### A computational survey of longitudinal speed of sound and lattice parameter a in crystals of space group C222

Using SevenNet at the SevenNet-0 level, we have calculated the longitudinal speed of sound and lattice parameter a of 16 crystals of space group C222. The results are collected in the table below.

| crystal | longitudinal speed of sound (km/s) | a (Å) |
|---|---|---|
| Ta2WSi6 | 5.5 | 4.727 |
| HfTa2Si6 | 5.3 | 4.871 |
| Fe5Ni3 | 4.7 | 5.046 |
| Al6P5N | 7.7 | 5.306 |
| Ga6P5N | 5.2 | 5.368 |
| Zr2HfSiO8 | 6.8 | 5.513 |
| Ta2NbVO8 | 5.1 | 5.638 |
| Zr2HfNbO8 | 5.8 | 5.692 |
| ZrHfNb2O8 | 5.7 | 5.707 |
| AlGa2As3 | 4.7 | 5.744 |
| In6P5N | 4.3 | 5.813 |
| In6SbAsP4 | 3.9 | 6.070 |
| ZnCd3HgTe4Se | 3.0 | 6.453 |
| CuAuSn8 | 2.7 | 6.474 |
| AlIn3Au2Sb6 | 3.0 | 6.479 |
| CoAuSn8 | 2.8 | 6.516 |

The lattice parameter a and the longitudinal speed of sound broadly move in opposite directions: where the former is larger, the latter is usually lower. ZrHfNb2O8 and Fe5Ni3 run counter to this tendency. The lattice parameter a of ZrHfNb2O8 (5.707 Å) exceeds that of Fe5Ni3 (5.046 Å), whereas the longitudinal speed of sound of ZrHfNb2O8 (5.7 km/s) is higher than that of Fe5Ni3 (4.7 km/s). A monotonic decrease in the longitudinal speed of sound is found for Al6P5N 7.7 km/s, Ga6P5N 5.2 km/s, In6P5N 4.3 km/s, whose members differ by one element from the same group. The lattice parameter a of Al6P5N (5.306 Å) is very close to that of Ga6P5N (5.368 Å), whereas their longitudinal speeds of sound are distinctly different, at 7.7 km/s and 5.2 km/s respectively. Values of the longitudinal speed of sound range from 2.7 km/s for CuAuSn8 to 7.7 km/s for Al6P5N.